The table lists mean nearest-neighbour distance, minimum direct gap and density for 8 crystals of space group Imm2 that contain selenium, calculated with r2SCAN+D3(BJ) in VASP 6.6.1.

| crystal | mean nearest-neighbour distance (Å) | minimum direct gap (eV) | density (g/cm³) |
|---|---|---|---|
| As4TeSeS4 | 2.33 | 1.86 | 3.7 |
| Ga2SeS | 2.36 | 1.76 | 4.5 |
| Mo2SeS3 | 2.42 | 1.29 | 5.5 |
| WMo3Se2S6 | 2.42 | 1.19 | 6.1 |
| Mo2Se3S | 2.48 | 1.21 | 6.4 |
| Hf2SeS3 | 2.56 | 0.60 | 6.4 |
| Mo2TeSe3 | 2.56 | 0.96 | 7.1 |
| W2SeS3 | 2.42 | 1.42 | 8.1 |

- The minimum direct gap is largest for As4TeSeS4 (1.86 eV) and smallest for Hf2SeS3 (0.60 eV).
- Where the mean nearest-neighbour distance is larger, the minimum direct gap is mostly smaller.
- An exception is Mo2Se3S: its mean nearest-neighbour distance is larger than that of WMo3Se2S6 (2.48 Å against 2.42 Å), but its minimum direct gap is larger (1.21 eV against 1.19 eV).